## Crystals that contain germanium: effective electron mass, band gap and effective hole mass

The following table gives the effective electron mass, band gap and effective hole mass for 10 crystals that contain germanium. Every entry is the result of a PBE+D3(BJ) calculation performed with SIESTA 5.4.2. Before these calculations, I relaxed the structures with a different method, PBEsol. Some of these crystals exist only on paper, and calculations of this kind cannot settle whether all of them can be made.

| crystal | structure | electron mass (mₑ) | band gap (eV) | hole mass (mₑ) |
|---|---|---|---|---|
| Ge3SnO8 | Immm | 0.2 | 0.98 | 1.3 |
| SiGeSnN4 | P2_1/m | 0.3 | 1.85 | 1.5 |
| Mg2SiGeO6 | Cc | 0.4 | 3.58 | 3.8 |
| SiGe3O8 | C2/m | 0.3 | 2.05 | 1.3 |
| Si5GeN8 | Pm | 0.5 | 4.04 | 1.1 |
| SiGe5N8 | R-3m | 0.4 | 2.15 | 0.8 |
| Na2GeO2 | P2_12_12_1 | 1.4 | 2.74 | 2.1 |
| Si2GeSnO8 | Pm | 0.3 | 2.11 | 1.4 |
| Si3Ge3N8 | R-3m | 0.4 | 2.63 | 0.8 |
| MgGa2GeN4 | I-4 | 0.2 | 2.03 | 0.5 |

No crystal in the table exceeds Si5GeN8 in band gap (4.04 eV), and none falls below Ge3SnO8 (0.98 eV). On the whole, crystals with a larger band gap also have a larger effective electron mass, although the rule is not without exceptions. I note an exception in Mg2SiGeO6 and Na2GeO2. Although Mg2SiGeO6 has a larger band gap (3.58 eV) than Na2GeO2 (2.74 eV), its effective electron mass of 0.4 mₑ is smaller than the 1.4 mₑ found for Na2GeO2. I have separated the 3 crystals that contain tin from the rest. Their mean band gap is 1.65 eV, against 2.75 eV for the others.